Density, formation energy and volume per atom calculated for crystals that contain barium

The following table summarizes the density, formation energy and volume per atom of 14 crystals that contain barium, as calculated with VASP 6.6.1 at the PBEsol level. The mean atomic mass in the table is not a result of the calculations but follows directly from the chemical formula.

| crystal | density (g/cm³) | mean atomic mass (u) | formation energy (eV/atom) | volume per atom (Å³) |
|---|---|---|---|---|
| BaSrS3 (I4_1md) | 4.058 | 64.23 | -1.67 | 26.3 |
| BaGeH2O4 (I-42d) | 4.577 | 34.50 | -1.95 | 12.5 |
| BaZrAl2O6 (P2_1/c) | 4.625 | 37.85 | -3.12 | 13.6 |
| BaCu2AsP (P4mm) | 5.338 | 74.06 | -0.35 | 23.0 |
| Ba2SrZr3O9 (Cmm2) | 5.968 | 52.00 | -3.40 | 14.5 |
| BaSrZrSnO6 (I-4) | 6.335 | 53.09 | -2.90 | 13.9 |
| Ba3Ta2O8 (R-3m) | 6.649 | 69.38 | -3.01 | 17.3 |
| Ba2Cu3As2O2 (I4/mmm) | 6.715 | 71.90 | -1.10 | 17.8 |
| BaNb3O6 (R3m) | 7.002 | 51.20 | -2.33 | 12.1 |
| Ba2HgPdO4 (P4/mmm) | 7.004 | 80.71 | -1.59 | 19.1 |
| Ba5Ta2Nb2O15 (P-3m1) | 7.165 | 61.43 | -3.08 | 14.2 |
| Ba2HfNbO6 (R-3m) | 7.688 | 64.21 | -3.25 | 13.9 |
| BaHfMnWO6 (F-43m) | 8.719 | 65.06 | -1.91 | 12.4 |
| BaLaAu10 (Pmmm) | 14.576 | 187.16 | -0.32 | 21.3 |

The lowest formation energy is obtained for Ba2SrZr3O9, with -3.40 eV/atom, and the highest for BaLaAu10, with -0.32 eV/atom. A tendency for the mean atomic mass to be higher in crystals whose formation energy is higher can be seen in the table. This tendency does not hold for BaGeH2O4 and Ba2HfNbO6. Although BaGeH2O4 has the higher formation energy of the two (-1.95 eV/atom against -3.25 eV/atom), its mean atomic mass, 34.50 u, is lower than that of Ba2HfNbO6, 64.21 u. For the 11 crystals that contain oxygen, the formation energy averages -2.51 eV/atom, against -0.78 eV/atom for all other entries.